**Point defects in crystals that contain gold, calculated maximum shift of a host atom and outward shift of the neighbours**

Calculations with EAM in LAMMPS 22 Jul 2025 gave the maximum shift of a host atom and outward shift of the neighbours shown here. The set covers 9 point defects in crystals that contain gold.

```
crystal   crystal structure                                                                          defect  max. shift of a host atom (Å)  mean outward shift of neighbours (Å)
Co3Au            Cu3Au type                                                    Au vacancy, cell of 31 atoms                          0.059                                -0.059
AuPt3                  C2/c                                                    Au vacancy, cell of 31 atoms                          0.121                                -0.053
AuPd                   R-3m            Au vacancy, +1% biaxial strain in the (0001) plane, cell of 31 atoms                          0.045                                -0.042
AgAu3                  R-3m                                                    Ag vacancy, cell of 31 atoms                          0.063                                -0.026
CoAu3            Cu3Au type                                                    Co vacancy, cell of 31 atoms                          0.003                                -0.002
Cu3Au            Cu3Au type                                             Au-on-Cu antisite, cell of 32 atoms                          0.044                                 0.038
Mg2Cu3Au               R-3m  Mg-on-Au antisite, −0.75% biaxial strain in the (0001) plane, cell of 24 atoms                          0.123                                 0.046
Au3Pt            Cu3Au type                                             Au-on-Pt antisite, cell of 32 atoms                          0.047                                 0.047
Au2Pb              I4_1/amd    Pb-on-Au antisite, −0.8% biaxial strain in the (001) plane, cell of 24 atoms                          0.180                                 0.155
```

No clear trend links the outward shift of the neighbours to the maximum shift of a host atom here. Maximum shift of a host atom: 0.121 Å for the Au vacancy in AuPt3, 0.123 Å for the Mg-on-Au antisite in Mg2Cu3Au. Outward shift of the neighbours: -0.053 Å and 0.046 Å. Close in the first, clearly apart in the second.